The table lists the Debye temperature, density and shear modulus of 14 crystals of two elements. All values were calculated with PBEsol in the unnamed plane-wave code.

```
crystal,elastic Debye temperature (K),density (g/cm³),shear modulus (GPa)
Mn2Al (I4/mmm),678.06,6.76,142.83
TiO2 (P3_221),297.99,2.25,13.03
PbO (rock salt),244.95,10.68,38.56
Ta2O5 (Pmmn),389.93,7.61,58.93
Ta6C5 (C2/m),517.99,14.66,187.32
SiSn (Imm2),305.38,4.55,34.71
Y2O3 (P-4m2),418.59,4.89,47.58
ThHg2 (P6_3/mmc),187.93,14.07,38.17
NbNi3 (P6_3/mmc),480.40,9.39,101.80
IrO2 (I4_1/amd),404.83,10.34,79.72
AgRu3 (P4/mmm),426.78,12.04,116.20
SiC4 (R-3m),1499.81,3.36,271.24
Ti3Zn (Cu3Au type),430.59,5.59,58.43
InAu2 (I4/mcm),187.21,13.82,32.15
```

The density ranged from 2.25 g/cm³ for TiO2 to 14.66 g/cm³ for Ta6C5. Knowing the density of a crystal here gave no clear indication of its Debye temperature.